The table below gives calculated values of the density of states near the Fermi level and work function for 13 films that contain silicon. All calculations used LDA as implemented in GPAW 26.7.0. Structural relaxation had been carried out beforehand with PBEsol.

| crystal | crystal structure | film | DOS within 0.2 eV of the Fermi level (states/eV per atom) | work function (eV) |
|---|---|---|---|---|
| Sc4Hf2Pt9Si6(010) | – | 13 Å, Hf at the surface | 0.40 | 4.407 |
| BaSi2(11-20) | P6/mmm | 4.1 Å | 0.39 | 3.519 |
| LiZrSiAs(100) | P4/nmm | 5.4 Å | 0.54 | 4.319 |
| Ti2Si3Ge(100) | C2 | 4.2 Å | 0.68 | 4.469 |
| CaSi(100) | – | 11 Å, Ca at the surface | 0.55 | 3.658 |
| CaSi2(11-20) | CdI2 type | 3.9 Å | 0.36 | 4.290 |
| NiSi(001) | – | 11 Å, Ni at the surface | 0.37 | 4.653 |
| WMoSi4(100) | Cmmm | 4.5 Å | 0.75 | 4.496 |
| CoNiSiGe(001) | – | 9 Å, Co at the surface | 0.46 | 4.737 |
| NiSiGe(110) | half-Heusler | 7.8 Å | 0.28 | 4.912 |
| NbWSi4(001) | – | 12 Å, Si at the surface | 0.44 | 4.464 |
| TaSiAs(100) | P4/nmm | 5.2 Å | 0.81 | 4.871 |
| Ni2PtSi3(001) | – | 8 Å, Pt at the surface | 0.38 | 4.904 |

- TaSiAs(100) shows the highest density of states near the Fermi level in the set, 0.81 states/eV per atom, and NiSiGe(110) the lowest, 0.28 states/eV per atom.
- In the present data, density of states near the Fermi level and work function vary largely independently of each other.
- Separating the 4 crystals that contain nickel from the rest gives mean densities of states near the Fermi level of 0.37 states/eV per atom and 0.55 states/eV per atom, respectively.